Calculations with r2SCAN in the unnamed code gave the formation energy and bulk modulus of the 12 crystals that contain indium listed here.

| crystal | formation energy (eV/atom) | bulk modulus (GPa) |
|---|---|---|
| Sc4AlInN6 (Cmmm) | −1.5906 | 211 |
| ScIn3C3 (P6_3/mmc) | 0.3887 | 125 |
| LuIn3C3 (P6_3/mmc) | 0.3476 | 124 |
| Y3InN (Pm-3m) | −1.1999 | 92 |
| InAu2Sn (P-6m2) | −0.2181 | 88 |
| InAu (NiAs type) | −0.2793 | 86 |
| In2BAsP2 (Cm) | −0.1347 | 80 |
| GaIn6P7 (R3) | −0.3907 | 71 |
| Ga2In5As7 (R3m) | −0.3833 | 60 |
| In4BiAs3 (P-43m) | −0.2779 | 50 |
| Ga2In5Sb7 (R3m) | −0.2172 | 45 |
| InBi (zinc blende) | −0.0828 | 36 |

No clear relation between the formation energy and the bulk modulus appeared in this table. Sc4AlInN6 showed the highest bulk modulus in the table (211 GPa), while the lowest bulk modulus, 36 GPa, was found for InBi.